Using SIESTA with LDA, the Fermi velocity, degree of spin polarisation near the Fermi level and net spin moment per atom were calculated for 11 crystals of space group P4/mmm, and the results are collected below. The geometries were not optimised in these runs but taken from relaxations performed with PBEsol.

```
crystal	mean Fermi velocity (×10⁵ m/s)	degree of spin polarisation (%)	net moment per atom (μB)
AlCo2Cu	1.858	69.81	0.3
ScVZn2	1.922	1.72	0.3
CoPd3	1.984	54.71	0.7
TiVFe2	2.196	42.59	0.1
CoAg	2.596	78.77	0.9
Co2NiIr	2.816	4.87	0.9
Mn2CoPd	3.021	42.34	2.2
Co2NiPt	3.158	59.50	1.1
FeCo2Pd	3.298	63.48	1.6
TiCrN2	4.270	20.54	0.6
FePt	5.046	36.40	1.6
```

In terms of Fermi velocity, FePt (5.046 ×10⁵ m/s) and AlCo2Cu (1.858 ×10⁵ m/s) mark the two ends of the range. In general, the Fermi velocity is higher where the net spin moment per atom is larger, although the trend is not strict. Mn2CoPd and TiCrN2 run against this tendency. The net spin moment per atom of Mn2CoPd is larger (2.2 μB against 0.6 μB), yet its Fermi velocity is lower (3.021 ×10⁵ m/s against 4.270 ×10⁵ m/s).